# Computed minimum direct gaps across crystals of space group R3m that contain nitrogen

Calculations with PBE in Quantum ESPRESSO gave the minimum direct gaps shown here. The set covers 15 crystals of space group R3m that contain nitrogen. Geometry relaxation was done separately, using PBEsol. The mean atomic mass is not a calculated result. It follows from the formula.

<table>
<tr><th>crystal</th><th>minimum direct gap (eV)</th><th>mean atomic mass (u)</th></tr>
<tr><td>YGa2InN4</td><td>1.413</td><td>49.90</td></tr>
<tr><td>Y2Al2In3N7</td><td>1.635</td><td>48.16</td></tr>
<tr><td>YSc3In3N7</td><td>1.345</td><td>47.59</td></tr>
<tr><td>Sc3GaIn3N7</td><td>0.949</td><td>46.22</td></tr>
<tr><td>YAl2InN4</td><td>1.899</td><td>39.21</td></tr>
<tr><td>Al3In2N5</td><td>0.976</td><td>38.06</td></tr>
<tr><td>YSc3Ga3N7</td><td>1.157</td><td>37.93</td></tr>
<tr><td>YSc3GaN5</td><td>1.252</td><td>36.35</td></tr>
<tr><td>GaAlN2</td><td>0.735</td><td>31.18</td></tr>
<tr><td>YSc2Al2N5</td><td>1.108</td><td>30.28</td></tr>
<tr><td>YSc3Al3N7</td><td>1.311</td><td>28.77</td></tr>
<tr><td>AlBPN</td><td>1.656</td><td>20.69</td></tr>
<tr><td>Li2Mg2PN</td><td>0.678</td><td>17.91</td></tr>
<tr><td>Al3B2N5</td><td>3.972</td><td>17.26</td></tr>
<tr><td>AlB4N5</td><td>3.932</td><td>14.03</td></tr>
</table>

Of all entries, Al3B2N5 shows the largest minimum direct gap, 3.972 eV. At the other end is Li2Mg2PN, with 0.678 eV. The mean atomic mass and the minimum direct gap show no clear relation in this table.